## Bulk modulus, volume per atom, longitudinal speed of sound and density of crystals of two elements

Using GPAW, the bulk modulus, volume per atom, longitudinal speed of sound and density were calculated at the PBEsol level for 13 crystals of two elements, and the values are summarised in the following table.

```
crystal	bulk modulus (GPa)	volume per atom (Å³)	longitudinal speed of sound (km/s)	density (g/cm³)
Li2Se (antifluorite)	35.49	17.799	4.950	2.888
Si7Sn (P-4m2)	84.39	21.642	7.152	3.024
MgF2 (rutile)	99.67	10.999	7.299	3.135
AlAs (zinc blende)	72.28	22.967	5.816	3.684
SiSe2 (I-42d)	23.19	25.375	3.282	4.058
BeTe (wurtzite)	60.50	22.055	4.713	5.143
VB2 (P6/mmm)	297.73	7.719	11.055	5.203
GeTe (rock salt)	57.49	25.622	4.298	6.488
FeCo (WC type)	307.46	9.961	7.363	9.567
Co3Mo (Cu3Au type)	288.61	11.163	7.032	10.143
OsAs2 (Pnnm)	185.27	16.817	5.646	11.194
WPb2 (P6_222)	111.59	21.517	3.273	15.389
Hg2Ir (P4/mmm)	129.56	21.080	3.591	15.582
```

In general, the volume per atom tends to be smaller where the longitudinal speed of sound is higher. This tendency is not without exceptions. AlAs has a higher longitudinal speed of sound than Hg2Ir (5.816 km/s against 3.591 km/s), yet its volume per atom is larger (22.967 Å³ against 21.080 Å³).